# Band gap and density for crystals that contain beryllium

Using the unnamed code with LDA, we calculated the band gap and density of 8 crystals that contain beryllium, and the results are collected in the table. Band gaps calculated with LDA are usually smaller than measured ones.

| crystal | band gap (eV) | density (g/cm³) |
|---|---|---|
| BeCo (CsCl type) | 0.00 | 6.90 |
| BeAu (P2_13) | 0.00 | 13.88 |
| BeS (rock salt) | 1.03 | 2.88 |
| BeS (zinc blende) | 2.82 | 2.47 |
| Ta2Be (I4/mcm) | 0.00 | 14.59 |
| Zn7BeO8 (Cm) | 1.20 | 5.80 |
| BeTe (zinc blende) | 1.79 | 5.30 |
| BeSe (zinc blende) | 2.40 | 4.45 |

Band gap and density tend to move in opposite directions here: where the band gap is larger, the density is usually lower. Consider BeTe and BeS (rock salt). Although the band gap of BeTe is larger (1.79 eV against 1.03 eV), its density is higher: 5.30 g/cm³ against 2.88 g/cm³.